# Overview of the formation energy, minimum direct gap and volume per atom of crystals of space group I-42m

I computed the formation energy, minimum direct gap and volume per atom of 15 crystals of space group I-42m at the PBE level with CP2K, and the table below summarizes the values.

| crystal | formation energy (eV/atom) | minimum direct gap (eV) | volume per atom (Å³) |
|---|---|---|---|
| La2CrO6 | −2.7539 | 2.5 | 16.193 |
| Zr2HfTiS8 | −1.3144 | 0.7 | 20.571 |
| Li3SbTe4 | −0.5635 | 0.7 | 32.325 |
| Zr2HfSnO8 | −2.9390 | 3.7 | 11.635 |
| Zr3HfS8 | −1.3901 | 1.1 | 21.010 |
| Cs3NbO8 | −1.3968 | 3.0 | 20.492 |
| Zr2GeSnO8 | −2.4053 | 2.1 | 11.436 |
| KLaTi2O6 | −2.9844 | 1.8 | 12.160 |
| Li3AsTe4 | −0.5206 | 0.5 | 30.633 |
| Zr2HfTiSe8 | −1.0224 | 0.2 | 24.072 |
| KLaZr2O6 | −3.1639 | 3.5 | 14.143 |
| K3NbO8 | −1.4063 | 2.9 | 16.082 |
| Hf3SnS8 | −1.1301 | 1.3 | 20.869 |
| Na3NbO8 | −1.3286 | 2.7 | 13.197 |
| KTi2BiO6 | −2.3061 | 2.0 | 12.138 |

Of the crystals in the table, Li3AsTe4 has the highest formation energy (−0.5206 eV/atom) and KLaZr2O6 the lowest (−3.1639 eV/atom). The volume per atom and the formation energy mostly rise together in this table: a larger volume per atom usually goes with a higher formation energy. For KLaZr2O6 and Zr2GeSnO8, the trend is reversed: KLaZr2O6 has the larger volume per atom of the two (14.143 Å³ and 11.436 Å³), but the formation energy of KLaZr2O6 (−3.1639 eV/atom) is lower than that of Zr2GeSnO8 (−2.4053 eV/atom). Although their volumes per atom are almost equal, at 16.193 Å³ for La2CrO6 and 16.082 Å³ for K3NbO8, the formation energy differs clearly: −2.7539 eV/atom against −1.4063 eV/atom. The mean formation energy is −2.9674 eV/atom among the 3 crystals that contain lanthanum and −1.4769 eV/atom among the others. Calculations of this kind cannot tell whether every crystal listed here can be synthesised, and some are known only as computed structures.